Using VASP 6.6.1 at the PBEsol level, I obtained the formation energy, maximum atomic spin moment, volume per atom and degree of spin polarisation near the Fermi level of 9 crystals that contain cobalt, as listed below.

| crystal | structure | formation energy (eV/atom) | max. spin moment of an atom (μB) | volume per atom (Å³) | degree of spin polarisation (%) |
|---|---|---|---|---|---|
| AlCoAu | P3m1 | −0.0575 | 0.918 | 13.971 | 35 |
| Co7Ru | P4/mmm | 0.0963 | 1.639 | 10.635 | 28 |
| LaCoSi | P4/nmm | −0.7305 | 0.358 | 19.106 | 35 |
| CeCoSi | P4/nmm | −0.6695 | 0.612 | 17.390 | 77 |
| CoHgO2 | R3m | −0.4545 | 0.595 | 13.574 | 8 |
| MnFe2Co2 | Fmmm | 0.0707 | 2.363 | 10.857 | 5 |
| Fe4Co5Pd | Cmmm | 0.0694 | 2.570 | 11.338 | 64 |
| CoCuAg | Imm2 | 0.3568 | 1.578 | 12.914 | 76 |
| MnCoSi | P6_3/mmc | −0.4819 | 2.125 | 10.885 | 22 |

The volume per atom is largest for LaCoSi, with 19.106 Å³, and smallest for Co7Ru, with 10.635 Å³. Crystals with a larger maximum atomic spin moment mostly have a smaller volume per atom. The tendency does not hold for Fe4Co5Pd and Co7Ru: although the maximum atomic spin moment of Fe4Co5Pd (2.570 μB) is larger than that of Co7Ru (1.639 μB), the volume per atom of Fe4Co5Pd (11.338 Å³) is larger than that of Co7Ru (10.635 Å³).